**Mean nearest-neighbour distance and surface energy for a set of films with (010) faces**

For 15 films with (010) faces we computed the mean nearest-neighbour distance and surface energy at the PET-MAD-S 1.6 level in UPET 0.3.1. The results are given in the following table.

```
crystal          crystal structure    film  mean nearest-neighbour distance (Å)  surface energy (J/m²)
CaAgSb(010)                   Pnma   9.1 Å                                2.860                    0.8
Ca2ZnAg(010)                  Amm2   4.0 Å                                2.816                    0.7
TaW(010)                      Cmmm   9.3 Å                                2.724                    2.9
Ge5Te4S(010)                    Cm   8.3 Å                                2.646                    0.3
ZrSi(010)                     Pnma   5.7 Å                                2.538                    1.9
W2MoSi3Ge3(010)                 Cm   4.6 Å                                2.521                    1.9
TaNbAs2(010)                  Imm2   3.4 Å                                2.496                    1.8
TiNbSi4(010)                  Amm2   5.3 Å                                2.474                    2.2
TaNbP4(010)                     Cm   6.5 Å                                2.380                    2.0
Hf2Ta3C5(010)                 Immm   4.5 Å                                2.190                    1.9
TaNb2CN2(010)                 Imm2   4.4 Å                                2.142                    1.4
YNbO4(010)                    C2/c  10.9 Å                                1.931                    1.3
FeNiB2(010)                 P2_1/m   4.5 Å                                1.899                    3.0
MgZn3O4(010)                    Cm   4.9 Å                                1.894                    1.3
SnSiO4(010)                 P2_1/c   4.6 Å                                1.749                    1.2
```

Of all the crystals listed, CaAgSb(010) has the largest mean nearest-neighbour distance at 2.860 Å, while SnSiO4(010) has the smallest at 1.749 Å. The mean nearest-neighbour distance does not follow the surface energy in any obvious way here.